**Crystals that contain tin: formation energy and effective hole mass**

We calculated the formation energy and effective hole mass of 9 crystals that contain tin with PBE, using GPAW, and the results are listed below.

| crystal | structure | formation energy (eV/atom) | hole mass (mₑ) |
|---|---|---|---|
| RbNaSn2I6 | P4/mmm | -0.883 | 0.05 |
| Ge2SnS3 | Cm | -0.300 | 0.48 |
| Si4SnC5 | Imm2 | 0.009 | 0.59 |
| CdSnS3 | R-3 | -0.428 | 0.82 |
| Sr3Ti2SnO9 | P-3m1 | -2.802 | 1.16 |
| HfCd2SnO6 | R3 | -1.899 | 1.51 |
| SnSiO4 | P321 | -1.963 | 1.58 |
| CsSnPbBr5 | Fmmm | -1.212 | 1.83 |
| Si4GeSnO12 | C2 | -2.263 | 3.08 |

The formation energy ranges from -2.802 eV/atom for Sr3Ti2SnO9 up to 0.009 eV/atom for Si4SnC5. On the whole, a higher formation energy goes with a smaller effective hole mass in this table. Expect some exceptions. An example that breaks the pattern: CsSnPbBr5 (formation energy -1.212 eV/atom, effective hole mass 1.83 mₑ) and Sr3Ti2SnO9 (formation energy -2.802 eV/atom, effective hole mass 1.16 mₑ). Although the formation energy of CsSnPbBr5 is higher, its effective hole mass is larger. Likewise, Si4SnC5 and RbNaSn2I6 do not follow the pattern. Although the formation energy of Si4SnC5 (0.009 eV/atom) is higher than that of RbNaSn2I6 (-0.883 eV/atom), the effective hole mass of Si4SnC5 (0.59 mₑ) is larger than that of RbNaSn2I6 (0.05 mₑ). Taking only the 4 crystals that contain oxygen, the mean formation energy comes to -2.232 eV/atom. The rest of the table gives -0.563 eV/atom.